The table covers 16 crystals of four elements. Each row gives volume per atom, longitudinal speed of sound and Poisson's ratio as calculated with PET-MAD-S 1.6, using UPET 0.3.1.

```
crystal            volume per atom (Å³)  longitudinal speed of sound (km/s)  Poisson's ratio
MgCdHgTe3 (P3m1)                   34.8                                 3.0             0.38
LaYMgOs (F-43m)                    23.5                                 3.4             0.35
Mg4TeSeS2 (Pm)                     26.1                                 4.9             0.34
Mg3CdTe3Se (Pmm2)                  32.2                                 3.7             0.34
TiCu2WO6 (R-3)                     10.4                                 6.7             0.33
HfNbW2Mo2 (Imm2)                   17.6                                 4.8             0.32
KTiTlF6 (P3m1)                     15.3                                 3.4             0.32
Ga2Au2SeS3 (Pm)                    19.2                                 3.9             0.31
Zn5CdTe5S (P3m1)                   28.0                                 3.7             0.30
Hf2Te2H3F (Fmmm)                   22.1                                 4.0             0.30
CsSrBr2Cl (Pm)                     40.5                                 2.9             0.29
GaIn3Sb2As2 (Cm)                   30.1                                 3.8             0.29
Ga3AsPN (P3m1)                     18.0                                 5.6             0.27
Na2Bi2TeS3 (Cm)                    26.1                                 3.4             0.24
ZrHf2NbN4 (P-6m2)                  11.4                                 6.6             0.19
W3MoSi7Ge (Cm)                     13.5                                 6.7             0.16
```

The crystals that contain tungsten (3 of them) have a mean longitudinal speed of sound of 6.1 km/s, the others one of 4.0 km/s. I see a tendency for the volume per atom to be smaller in crystals whose longitudinal speed of sound is higher. Against this tendency, Mg4TeSeS2 has a higher longitudinal speed of sound than KTiTlF6 (4.9 km/s against 3.4 km/s) and yet a larger volume per atom (26.1 Å³ against 15.3 Å³).